We list below the work function and density of states near the Fermi level of 11 films that contain palladium. None of these numbers is measured: all come from PBE calculations run in GPAW 26.7.0. We did not relax the structures with the same method: that step had already been done with PBEsol.

| crystal | crystal structure | film | work function (eV) | DOS within 0.2 eV of the Fermi level (states/eV per atom) |
|---|---|---|---|---|
| AuPdPt3(100) | – | 8 Å, Au at the surface | 5.3 | 1.394 |
| PdRh(110) | P4/mmm | 7.7 Å | 5.1 | 1.862 |
| NiPdPt3(100) | – | 8 Å, Ni at the surface | 5.1 | 1.705 |
| AuPd2P(010) | – | 7 Å, Au at the surface | 5.0 | 0.396 |
| PdSi(100) | Pnma | 8.3 Å | 4.8 | 0.387 |
| PdTe2(10-10) | CdI2 type | 14.0 Å | 4.7 | 0.382 |
| AgPd(111) | – | 9 Å, Ag at the surface | 4.7 | 0.745 |
| PdGe(100) | Pnma | 11.4 Å | 4.6 | 0.399 |
| Pd2W5Si5Ge3(100) | – | 8 Å, Pd at the surface | 4.6 | 0.722 |
| Pd2SiGe(100) | Pmn2_1 | 7.0 Å | 4.5 | 0.349 |
| Li5Cd2Pd7(11-20) | – | 10 Å, Cd at the surface | 4.2 | 0.331 |

- Of all the crystals in the table, PdRh(110) has the highest density of states near the Fermi level, 1.862 states/eV per atom, and Li5Cd2Pd7(11-20) the lowest, 0.331 states/eV per atom.
- There is a tendency for the density of states near the Fermi level and the work function to rise together: crystals with a higher density of states near the Fermi level usually have a larger work function.
- One exception: Pd2W5Si5Ge3(100) has a higher density of states near the Fermi level than PdSi(100) (0.722 states/eV per atom against 0.387 states/eV per atom), while its work function is smaller (4.6 eV against 4.8 eV).